**Calculated maximum atomic spin moment, defect formation energy and maximum shift of a host atom for sodium vacancies**

Below are the maximum atomic spin moment, defect formation energy and maximum shift of a host atom of 17 sodium vacancies. Each value was computed with r2SCAN in VASP.

| crystal | crystal structure | defect | max. spin moment of an atom (μB) | defect formation energy (eV) | max. shift of a host atom (Å) |
|---|---|---|---|---|---|
| Na3P | P6_3/mmc | Na vacancy (9-fold site), cell of 23 atoms | 0.14 | 1.0 | 0.45 |
| Na14Mn2O9 | P-3 | Na vacancy (site 3 of 3), cell of 24 atoms | 4.31 | 1.1 | 0.48 |
| Na4HgP2 | R-3m | Na vacancy (10-fold site), cell of 27 atoms | 0.07 | 2.0 | 0.37 |
| Na3BN2 | P2_1/c | Na vacancy (4-fold site), cell of 23 atoms | 0.15 | 2.7 | 0.36 |
| Na3ClO | Pm-3m | Na vacancy, cell of 34 atoms | 0.35 | 2.8 | 0.46 |
| Na6BrClO2 | Fm-3m | Na vacancy, cell of 39 atoms | 0.34 | 3.0 | 0.17 |
| NaAlI4 | Pnma | Na vacancy, cell of 23 atoms | 0.12 | 3.8 | 0.13 |
| NaNO2 | Imm2 | Na vacancy, cell of 31 atoms | 0.24 | 4.6 | 0.36 |
| Na3BiO4 | P2/c | Na vacancy (site 3 of 3), cell of 31 atoms | 0.43 | 4.6 | 0.22 |
| NaTi2BiO6 | R3 | Na vacancy, cell of 39 atoms | 0.17 | 4.8 | 0.15 |
| Na3BrCl2 | I4/mmm | Na vacancy (next to 4 Br and 2 Cl), cell of 29 atoms | 0.15 | 5.0 | 0.11 |
| KNaCl2 | P4/mmm | Na vacancy, cell of 31 atoms | 0.06 | 5.1 | 0.35 |
| Na2TaNbO6 | C2 | Na vacancy (site 2 of 2), cell of 29 atoms | 0.16 | 5.2 | 0.44 |
| Na2MoO4 | spinel | Na vacancy, cell of 27 atoms | 0.11 | 5.6 | 0.12 |
| NaLiTa2O6 | R3 | Na vacancy, cell of 39 atoms | 0.09 | 5.7 | 0.29 |
| Na2Sb4O11 | R-3c | Na vacancy, cell of 33 atoms | 0.13 | 5.8 | 0.07 |
| NaBiF6 | Fm-3m | Na vacancy, cell of 31 atoms | 0.10 | 8.4 | 0.01 |

The defect formation energy ranges from 1.0 eV for the Na vacancy in Na3P to 8.4 eV for the Na vacancy in NaBiF6. There is a general tendency for the defect formation energy to be lower where the maximum shift of a host atom is larger. Compare the Na vacancy in Na2TaNbO6 (maximum shift of a host atom 0.44 Å, defect formation energy 5.2 eV) with the Na vacancy in Na6BrClO2 (maximum shift of a host atom 0.17 Å, defect formation energy 3.0 eV). The maximum shift of a host atom is larger for the Na vacancy in Na2TaNbO6, but the defect formation energy is higher, contrary to the tendency. Of the crystals in the table, 3 contain bismuth. Their mean defect formation energy is 5.9 eV, against 3.8 eV for the remaining crystals.